### Band gaps of crystals of space group P1 that contain selenium

This file holds band gaps for 6 crystals of space group P1 that contain selenium. The values come from r2SCAN calculations run in VASP. Before these calculations, all structures had been relaxed with r2SCAN+D3(BJ). The mean atomic mass is not a calculated result. It follows from the formula.

| crystal | band gap (eV) | mean atomic mass (u) |
|---|---|---|
| ZrSn3Se3S5 | 0.75 | 70.4 |
| P8Se11S | 2.00 | 57.4 |
| P8Se11O | 2.04 | 56.6 |
| HfW2MoSe8 | 0.00 | 106.2 |
| GaIn2Se3 | 0.99 | 89.4 |
| P8TeSe11 | 1.77 | 62.2 |

Crystals with a larger band gap mostly have a lower mean atomic mass. There are exceptions. GaIn2Se3 is an exception. Its band gap is larger than that of ZrSn3Se3S5 (0.99 eV against 0.75 eV). Yet its mean atomic mass is higher: 89.4 u against 70.4 u. The 3 crystals that contain phosphorus have a mean band gap of 1.94 eV. The others have a mean of 0.58 eV. The band gap is largest for P8Se11O and smallest for HfW2MoSe8. The values are 2.04 eV and 0.00 eV.